# Elastic constant C11, elastic constant C44 and density of crystals that contain tin

Below are 9 crystals that contain tin. For each one, the table shows the elastic constant C11, elastic constant C44 and density that come out of our SevenNet-0 calculations in SevenNet.

| crystal | C11 (GPa) | C44 (GPa) | density (g/cm³) |
|---|---|---|---|
| Ba4ZnCdSn2 (R-3m) | 32.13 | 5.6 | 5.270 |
| Si5Sn3 (R3m) | 86.38 | 18.4 | 4.037 |
| Sn3N4 (P6_3/m) | 142.68 | 19.6 | 5.619 |
| Li2CdSn (Heusler) | 29.56 | 20.0 | 5.300 |
| La4InSi4Sn (P4/m) | 69.72 | 33.3 | 5.878 |
| Ni2AuSn (Heusler) | 155.00 | 33.8 | 12.033 |
| SrSnO3 (cubic perovskite) | 258.71 | 71.6 | 6.071 |
| HfSnPb2O6 (P4/m) | 235.21 | 74.9 | 9.518 |
| SnC (zinc blende) | 220.68 | 98.2 | 6.601 |

If we compare any two crystals, the one with the higher elastic constant C44 most often has the higher density as well. Compare SnC with Ni2AuSn. With 98.2 GPa against 33.8 GPa, SnC has the higher elastic constant C44, yet its density of 6.601 g/cm³ comes out lower than the 12.033 g/cm³ we find for Ni2AuSn.